Listed below are 7 crystals with the half-Heusler structure with their lattice parameter a, density, band gap and density of states near the Fermi level, as obtained from AM05 calculations in SIESTA 5.4.2.

```
crystal	a (Å)	density (g/cm³)	band gap (eV)	DOS within 0.2 eV of the Fermi level (states/eV per atom)
NiPtSi	5.545	10.98	0.00	0.6
TaNiSi	5.604	10.10	0.00	0.7
LiPtSi	5.698	8.26	0.00	0.4
TiRuSb	6.115	7.86	0.00	1.5
TiFeSb	5.885	7.35	0.00	1.2
NbNiSi	5.613	6.75	0.00	0.9
MgCuSb	6.207	5.82	0.00	0.1
```

- The highest density in the table belongs to NiPtSi (10.98 g/cm³), the lowest density to MgCuSb (5.82 g/cm³).
- A higher density mostly goes with a smaller lattice parameter a in this set.
- The tendency does not hold in every case. Compare TiRuSb and NbNiSi: the former has the higher density (7.86 g/cm³ against 6.75 g/cm³), but its lattice parameter a is larger (6.115 Å against 5.613 Å).
- Mean density: 9.02 g/cm³ for the 4 crystals that contain silicon, 7.01 g/cm³ for the rest.